### Transverse speed of sound, Poisson's ratio and minimum optical phonon frequency for a set of crystals of space group P4/mmm

For 14 crystals of space group P4/mmm, the transverse speed of sound, Poisson's ratio and minimum optical phonon frequency were calculated with PET-OMAD-S in UPET 0.3.1, and the results are collected in the table.

```
crystal,transverse speed of sound (km/s),Poisson's ratio,min. optical phonon at Γ (cm⁻¹)
TiIn,2.7,0.27,168
ZnPtTeSe,1.8,0.35,-52
Nb2SiC,3.6,0.31,-132
In2Pt8Sb,1.8,0.37,50
Ti2CuAg,2.2,0.36,94
Zn2Sn2TeSe3,2.0,0.31,-71
K2NiCl4,1.8,0.27,73
NbAlRh2,3.2,0.29,128
Sr2VInO6,3.5,0.30,-393
GaInSe2,1.8,0.35,43
Al2NiCu,2.8,0.34,151
CsCdIBr2,1.6,0.29,14
RbCu4S3,1.9,0.33,55
BeHgS2,2.4,0.32,-341
```

Of the crystals in the table, TiIn has the highest minimum optical phonon frequency at 168 cm⁻¹, and Sr2VInO6 has the lowest, at -393 cm⁻¹. Knowing the Poisson's ratio of a crystal in this table says little about its minimum optical phonon frequency.

A negative entry in the phonon table should be read as an imaginary frequency. Such a frequency means that this form of the structure is not stable.